Band gap and mean nearest-neighbour distance of crystals that contain sulfur

This table covers 12 crystals that contain sulfur. Listed are band gap and mean nearest-neighbour distance, calculated at the PBE+D2 level with Quantum ESPRESSO 7.5.

| crystal | structure | band gap (eV) | mean nearest-neighbour distance (Å) |
|---|---|---|---|
| Rb2S | antifluorite | 2.08 | 3.329 |
| CdS | rock salt | 0.22 | 2.692 |
| Sc2Ge2S5 | P-3m1 | 0.87 | 2.582 |
| ZrS2 | CdI2 type | 0.82 | 2.560 |
| Mg2ZnCdS4 | P4mm | 0.67 | 2.557 |
| MoTeS | R3m | 0.39 | 2.529 |
| MnS | rock salt | 0.00 | 2.499 |
| Al4TeSe2S | P3m1 | 0.74 | 2.472 |
| FeS | rock salt | 0.00 | 2.408 |
| NiS | NiAs type | 0.00 | 2.353 |
| NiS | rock salt | 0.00 | 2.345 |
| FeS | NiAs type | 0.00 | 2.286 |

Crystals with a larger band gap mostly have a larger mean nearest-neighbour distance as well. The tendency does not hold for Al4TeSe2S and CdS. With band gap values of 0.74 eV and 0.22 eV, the mean nearest-neighbour distance of Al4TeSe2S is smaller: 2.472 Å against 2.692 Å.